For 9 crystals that contain germanium, we calculated the static permittivity, volume per atom and longitudinal speed of sound with PBEsol, using the unnamed code. The results are given below. No calculation enters the mean atomic mass, which is fixed by the chemical formula. Whether each of these crystals can be synthesised is not established by such calculations. Some of them exist only on paper.

```
crystal                static relative permittivity  volume per atom (Å³)  longitudinal speed of sound (km/s)  mean atomic mass (u)
TaIrGe (half-Heusler)                          25.8                 17.66                               4.820                148.60
Li2ZnGeTe2Se2 (P1)                             10.2                 25.89                               3.344                 70.63
Cd2SiGeP4 (I-4)                                14.2                 21.50                               5.461                 56.18
BeAg2GeS4 (I-4)                                10.2                 19.20                               4.840                 53.20
La2SiGeO7 (Cm)                                 11.9                 15.11                               5.434                 44.59
Sr2SiGeN4 (I-4)                                14.9                 13.56                               6.497                 41.50
SiGe4SnN8 (Pm)                                 11.7                 12.58                               6.677                 39.24
Mg3ZnGe2O8 (R-3m)                               9.8                 10.16                               7.818                 29.40
Mg2SiGeN4 (Pc)                                  9.0                 11.21                               8.737                 25.67
```

A higher mean atomic mass is, in most cases, accompanied by a lower longitudinal speed of sound. TaIrGe departs from this trend. Its mean atomic mass is higher than that of Li2ZnGeTe2Se2 (148.60 u against 70.63 u), yet its longitudinal speed of sound is higher (4.820 km/s against 3.344 km/s). The 3 crystals that contain nitrogen have a mean longitudinal speed of sound of 7.304 km/s, compared with 5.286 km/s for the others.